### Films with (0001) faces: mean nearest-neighbour distance and surface energy

Here we look at 9 films with (0001) faces. For each one, the table gives the mean nearest-neighbour distance and surface energy, calculated with PET-MAD-S 1.6 using UPET.

```
crystal      crystal structure    film  mean nearest-neighbour distance (Å)  surface energy (J/m²)
Sn3N4(0001)             P6_3/m   3.5 Å                                2.019                   0.92
Ni3Sn(0001)           P6_3/mmc   4.3 Å                                2.468                   1.57
Ti(0001)                P6/mmm   6.5 Å                                2.677                   2.22
Pd(0001)              P6_3/mmc  11.3 Å                                2.758                   1.53
ZnPd3(0001)           P6_3/mmc   6.8 Å                                2.681                   1.42
WPb2(0001)              P6_222  12.6 Å                                2.874                   0.46
Li(0001)                   hcp   5.1 Å                                2.975                   0.54
Ge3N4(0001)             P6_3/m   4.6 Å                                1.779                   2.32
VSi2(0001)              P6_222   6.4 Å                                2.459                   2.35
```

There is a tendency in the table: where the surface energy is higher, the mean nearest-neighbour distance is usually smaller. It is a tendency, not a strict law, so some crystals may not follow it. Ti(0001) does not follow this pattern. Its surface energy of 2.22 J/m² is higher than the 0.92 J/m² of Sn3N4(0001), yet its mean nearest-neighbour distance, 2.677 Å, is larger than that of Sn3N4(0001) (2.019 Å). Ge3N4(0001) and VSi2(0001) have nearly the same surface energy, 2.32 J/m² and 2.35 J/m², but their mean nearest-neighbour distance differs clearly: 1.779 Å against 2.459 Å.